Calculated maximum atomic spin moment and formation energy of crystals that contain yttrium

Calculated maximum atomic spin moment and formation energy for 10 crystals that contain yttrium. Method: PBE. Code: VASP.

```
crystal    structure  max. spin moment of an atom (μB)  formation energy (eV/atom)
Y2Mn2In       P4/mbm                              3.02                       −0.05
Y3In7Fe2        R-3m                              2.43                       −0.13
Y4Fe3Bi8       P-4m2                              2.00                       −0.31
Y2Co12Ge7        P-6                              0.70                       −0.33
CaYCuAgO5       P4mm                              0.10                       −1.64
Y3Ni4Si4        Immm                              0.00                       −0.79
Y2CoSiGe        C2/m                              0.00                       −0.80
YNi2Ge          Pnma                              0.00                       −0.63
YNiSn           Pnma                              0.00                       −0.69
Y3CoB7          Cmcm                              0.00                       −0.57
```

- Average maximum atomic spin moment: 0.00 μB over the 3 crystals that contain nickel, 1.18 μB over all others.
- Where the maximum atomic spin moment is larger, the formation energy is mostly higher as well.
- CaYCuAgO5 and YNi2Ge go against this. Maximum atomic spin moment: 0.10 μB for CaYCuAgO5, 0.00 μB for YNi2Ge. Formation energy: −1.64 eV/atom for CaYCuAgO5, −0.63 eV/atom for YNi2Ge. So CaYCuAgO5 has the larger maximum atomic spin moment but the lower formation energy.